VASP 6.6.1 was used with r2SCAN+D4 to calculate electron affinity and band gap. The calculations cover 7 films that contain oxygen. The table below gives the results. The calculations start from structures that had already been relaxed with PBE.

| crystal | crystal structure | film | electron affinity (eV) | band gap (eV) |
|---|---|---|---|---|
| Li2SO4(100) | P2_1/c | 8.1 Å | 0.97 | 6.60 |
| Al2O3(0001) | R-3c | 8.7 Å | 1.36 | 5.51 |
| LaCuSO(100) | P4/nmm | 8.0 Å | 2.19 | 1.88 |
| MgO(110) | zinc blende | 4.9 Å | 2.45 | 3.01 |
| Mg3ZnO4(11-20) | P3m1 | 8.2 Å | 2.90 | 2.77 |
| SiO2(001) | rutile | 5.4 Å | 3.41 | 4.85 |
| CdO(110) | zinc blende | 5.5 Å | 4.68 | 1.07 |

The electron affinity is largest for CdO(110) (4.68 eV) and smallest for Li2SO4(100) (0.97 eV). The band gap and the electron affinity mostly move in opposite directions. Where the band gap is larger, the electron affinity is usually smaller. The tendency does not hold for every pair. For SiO2(001), the band gap is larger than for LaCuSO(100) (4.85 eV and 1.88 eV), but the electron affinity is larger (3.41 eV and 2.19 eV).